Calculated shear modulus, bulk modulus and longitudinal speed of sound for crystals that contain nitrogen

This memo covers 11 crystals that contain nitrogen. For each one the table gives shear modulus, bulk modulus and longitudinal speed of sound, as calculated with PBEsol in the unnamed plane-wave code.

| crystal | structure | shear modulus (GPa) | bulk modulus (GPa) | longitudinal speed of sound (km/s) |
|---|---|---|---|---|
| SiSnN2O | Cc | 48.54 | 70 | 5.6 |
| Ga3P2N | Cmc2_1 | 63.45 | 109 | 6.4 |
| WMoN2 | P3m1 | 77.89 | 301 | 6.0 |
| AlGa3PN3 | Cm | 80.70 | 148 | 7.2 |
| Ge2SnN4 | R3m | 125.10 | 205 | 7.4 |
| Zr2TiMoN4 | P3m1 | 141.69 | 270 | 7.9 |
| TiWN | Pmn2_1 | 154.65 | 288 | 6.6 |
| Sc3AlN4 | R-3m | 157.94 | 222 | 10.0 |
| TiTaNbN3 | Amm2 | 210.88 | 318 | 7.8 |
| TaNbVN3 | Amm2 | 240.95 | 343 | 8.1 |
| Ta3V2N5 | P-6m2 | 253.70 | 353 | 7.6 |

Sorting by bulk modulus mostly sorts by shear modulus as well: crystals with a higher bulk modulus generally show a higher shear modulus. Compare WMoN2 with Sc3AlN4: WMoN2 has the higher bulk modulus, 301 GPa against 222 GPa, and still its shear modulus is lower, 77.89 GPa against 157.94 GPa.

Averaged over the 3 crystals that contain tantalum, the bulk modulus is 338 GPa. The others average 202 GPa. For bulk modulus, the range runs from 70 GPa for SiSnN2O up to 353 GPa for Ta3V2N5.

One caveat: not all of these crystals are known to be makeable, and calculations of this kind do not settle that. Some are paper-only.